The following table collects ionisation energy, electron affinity and band gap for 12 films with (11-20) faces. These are calculated values, obtained with HSE06@PBE using GPAW. Before these calculations, the structures had been relaxed with another method, PBEsol.

| crystal | crystal structure | film | ionisation energy (eV) | electron affinity (eV) | band gap (eV) |
|---|---|---|---|---|---|
| ZnGeO3(11-20) | R-3 | 5.0 Å | 8.46 | 4.699 | 3.8 |
| MgZn2HgS4(11-20) | P3m1 | 3.9 Å | 6.90 | 3.418 | 3.5 |
| MgCdSe2(11-20) | P3m1 | 4.3 Å | 6.70 | 3.322 | 3.4 |
| MgCdTeS(11-20) | P3m1 | 8.6 Å | 6.34 | 3.647 | 2.7 |
| GaInP2(11-20) | P3m1 | 6.0 Å | 5.94 | 4.219 | 1.7 |
| Cd2PI(11-20) | P3m1 | 6.5 Å | 5.83 | 3.544 | 2.3 |
| Mg2AsI(11-20) | R3m | 8.8 Å | 5.57 | 3.467 | 2.1 |
| Si2Ge(11-20) | P-3m1 | 3.9 Å, H-capped | 5.44 | 2.662 | 2.8 |
| AlInAs2(11-20) | R3m | 10.4 Å | 5.44 | 4.036 | 1.4 |
| Al2Ga4BiSbP4(11-20) | – | 8 Å, Bi at the surface | 5.13 | 3.715 | 1.4 |
| GeSe(11-20) | R3m | 21.5 Å | 4.76 | 4.099 | 0.7 |
| Sn2PbTe2Se(11-20) | P3m1 | 8.8 Å | 4.72 | 3.746 | 1.0 |

There is a tendency in the table for the band gap to be larger where the ionisation energy is higher. GaInP2(11-20) and Si2Ge(11-20) are one example that goes against this tendency. GaInP2(11-20) has the higher ionisation energy (5.94 eV against 5.44 eV), but its band gap is smaller: 1.7 eV against 2.8 eV.